### Computed density of states near the Fermi level, volume per atom and density of crystals of four elements

The table below lists the density of states near the Fermi level, volume per atom and density of 11 crystals of four elements, calculated with RPBE in SIESTA 5.4.2.

| crystal | DOS within 0.2 eV of the Fermi level (states/eV per atom) | volume per atom (Å³) | density (g/cm³) |
|---|---|---|---|
| Ba6NaLiN2 (P-6m2) | 0.67 | 41.525 | 3.5 |
| La2ZnAgSb4 (P-4m2) | 0.20 | 27.900 | 7.0 |
| CaNiPCl (I-4m2) | 0.68 | 20.935 | 3.3 |
| CdNiPCl (I-4m2) | 0.70 | 20.284 | 4.9 |
| ZrTiSiGe (Pm) | 0.30 | 17.517 | 5.7 |
| Al3Ga3Ni2Pt2 (Pm) | 0.23 | 15.796 | 8.4 |
| TiCuPtW (P4mm) | 1.13 | 15.278 | 13.3 |
| NiIrRuSi6 (Imm2) | 0.36 | 15.010 | 6.4 |
| Al5NiCu2Rh2 (C2/m) | 0.33 | 14.440 | 6.1 |
| FeNiRuSi6 (Imm2) | 0.42 | 13.995 | 5.1 |
| HfTiWN3 (P3m1) | 0.47 | 10.735 | 11.7 |

La2ZnAgSb4 shows the lowest density of states near the Fermi level (0.20 states/eV per atom), and TiCuPtW the highest (1.13 states/eV per atom). Comparing the density of states near the Fermi level with the density across the table, no consistent relation emerges.